# Table of defect formation energy, maximum shift of a host atom and maximum gap near the Fermi level for point defects in crystals that contain silicon

The table below lists the defect formation energy, maximum shift of a host atom and maximum gap near the Fermi level I have calculated so far for 14 point defects in crystals that contain silicon, using PBEsol in the unnamed code.

\begin{tabular}{lrrrrr}
\hline
crystal & crystal structure & defect & defect formation energy (eV) & max. shift of a host atom (Å) & max. gap near the Fermi level (eV) \\
\hline
Ba2SiO4 & Pnma & O vacancy (site 1 of 3), cell of 27 atoms & 5.778 & 0.155 & 2.25 \\
Si2Ge3SnN8 & Pm & Sn-on-Ge antisite (site 1 of 3), cell of 42 atoms & 0.825 & 0.296 & 2.17 \\
TiSiC2 & P6\_3mc & Si-on-C antisite (next to 3 Si and 1 Ti), cell of 32 atoms & 1.879 & 0.724 & 0.28 \\
Ag2HgSiTe2Se2 & C2 & Se-on-Si antisite, cell of 32 atoms & 1.809 & 0.457 & 0.27 \\
ZrHf2Si3N8 & P1 & N vacancy (site 1 of 8), cell of 27 atoms & 3.834 & 0.305 & 0.82 \\
SiC & P6\_3mc & Co interstitial, cell of 73 atoms & 4.478 & 0.127 & 0.84 \\
Si3Ge3N8 & C2 & Si interstitial, cell of 29 atoms & 5.986 & 1.079 & 1.44 \\
Sc2Ga2SiO8 & C2/m & Li interstitial, cell of 40 atoms & -0.319 & 0.523 & 3.47 \\
HfSi4C5 & I-4 & C vacancy (next to 4 Si), cell of 39 atoms & 3.451 & 0.125 & 0.98 \\
SiGe3O8 & C2/m & Ge-on-Si antisite, cell of 48 atoms & 3.053 & 0.085 & 2.22 \\
ZnCdSi2O6 & R3 & Cd-on-Zn antisite, cell of 40 atoms & 0.804 & 0.093 & 2.97 \\
SnSiO4 & Pc & O interstitial, cell of 25 atoms & 1.215 & 0.768 & 2.04 \\
SiGeO4 & C222\_1 & Ge-on-Si antisite, cell of 24 atoms & 3.553 & 0.138 & 4.00 \\
Ti2Pt2SiGe & P-4m2 & Pt-on-Ge antisite, −0.75\% biaxial strain in the (001) plane, cell of 48 atoms & 2.518 & 0.127 & 0.43 \\
\hline
\end{tabular}

The values of maximum shift of a host atom do not follow the maximum gap near the Fermi level in any obvious way. The Si interstitial in Si3Ge3N8 comes out with the largest maximum shift of a host atom in the table, 1.079 Å, while the smallest maximum shift of a host atom, 0.085 Å, belongs to the Ge-on-Si antisite in SiGe3O8.

Each defect here is neutral, and its energy assumes that atoms are exchanged with the pure elements.